The minimum direct gap, electron affinity and ionisation energy given below for 9 films with (001) faces come from calculations with r2SCAN in GPAW 26.7.0. The crystal structures had been relaxed beforehand with PBEsol.

| crystal | crystal structure | film | minimum direct gap (eV) | electron affinity (eV) | ionisation energy (eV) |
|---|---|---|---|---|---|
| Zn2Cd3O5(001) | – | 12 Å, Zn at the surface | 1.33 | 5.706 | 6.04 |
| BiVO4(001) | I4_1/a | 5.8 Å | 3.02 | 4.621 | 7.57 |
| Os3Te2Se4(001) | – | 9 Å, Te at the surface | 0.36 | 4.363 | 4.68 |
| PbSe(001) | rock salt | 15.3 Å | 0.89 | 3.624 | 4.49 |
| PbTe(001) | rock salt | 9.6 Å | 0.97 | 3.583 | 4.56 |
| InCl(001) | – | 9 Å, In at the surface | 2.10 | 3.324 | 5.24 |
| Sr2Cd3O5(001) | – | 12 Å, Sr at the surface | 1.40 | 1.925 | 2.96 |
| KNaH2(001) | – | 11 Å, Na at the surface | 3.96 | 1.197 | 4.61 |
| RbKH2(001) | – | 11 Å, Rb at the surface | 3.70 | 0.401 | 3.34 |

The electron affinity and the ionisation energy broadly rise together: a larger electron affinity usually comes with a higher ionisation energy. A counterexample is PbSe(001), whose electron affinity (3.624 eV) is larger than that of InCl(001) (3.324 eV) but whose ionisation energy (4.49 eV) is lower than the value for InCl(001) (5.24 eV). At one end of the range sits BiVO4(001), whose ionisation energy is 7.57 eV, and at the other end sits Sr2Cd3O5(001), with 2.96 eV.